Each row is one of 9 films that contain oxygen. The columns give the net spin moment per atom, surface energy and work function. These are calculated values, obtained with PBE in Quantum ESPRESSO.

```
crystal        crystal structure    film  net moment per atom (μB)  surface energy (J/m²)  work function (eV)
TiVO4(010)                Pmn2_1   7.4 Å                      0.16                    0.4                4.80
VO2(100)                P4_2/mnm   9.2 Å                      0.33                    0.5                5.75
VMnO4(100)                  Cmmm  12.7 Å                      0.67                    0.5                6.35
LiLaVO4(100)              P4/nmm   3.8 Å                      0.14                    0.7                2.62
NaFeO2(11-20)               R-3m   4.6 Å                      0.96                    0.7                3.32
VWO4(100)                   Cmmm  13.3 Å                      0.29                    0.8                4.67
Fe2NiNO(110)                I4mm   7.9 Å                      1.50                    0.8                4.34
NbVO4(100)               P-42_1m   7.1 Å                      0.33                    0.9                5.35
MoO2(100)               P4_2/mnm   9.3 Å                      0.29                    1.3                4.70
```

Fe2NiNO(110) has the largest net spin moment per atom in the table, 1.50 μB. LiLaVO4(100) has the smallest net spin moment per atom, 0.14 μB. The net spin moment per atom does not follow the work function in any clear way in these data. 6 crystals in the table contain vanadium. Their mean net spin moment per atom is 0.32 μB, against 0.92 μB for the rest.